VASP 6.6.1 calculations with PBEsol supplied the formation energy, mean nearest-neighbour distance and band gap of the 10 crystals of four elements tabulated below.

| crystal | structure | formation energy (eV/atom) | mean nearest-neighbour distance (Å) | band gap (eV) |
|---|---|---|---|---|
| AuSbAsCl | R3m | -0.048 | 2.73 | 0.0 |
| CdSnPbCl6 | P312 | -1.057 | 2.69 | 1.7 |
| Mg2ZnCdS4 | P4mm | -0.987 | 2.55 | 0.6 |
| Zn3Sn2Se4S | Cm | -0.399 | 2.55 | 0.0 |
| VPd2Pt2Ge | Pmmm | -0.217 | 2.52 | 0.0 |
| CoPtSiGe | P2_1 | -0.372 | 2.38 | 0.0 |
| KLuSn2O6 | P4/mmm | -2.099 | 2.16 | 1.4 |
| La3Y3Nb2O14 | Pm | -3.456 | 2.10 | 2.9 |
| La2FeSiO6 | P4/mmm | -2.815 | 1.97 | 0.0 |
| La3Al3N2O6 | Cm | -2.646 | 1.91 | 2.4 |

A larger band gap goes, on the whole, with a lower formation energy. Compared with La2FeSiO6, CdSnPbCl6 has a larger band gap, 1.7 eV against 0.0 eV. Even so, its formation energy of -1.057 eV/atom is higher than that of La2FeSiO6, -2.815 eV/atom. Among the 4 crystals that contain oxygen, the band gap averages 1.7 eV. The remaining crystals average 0.4 eV.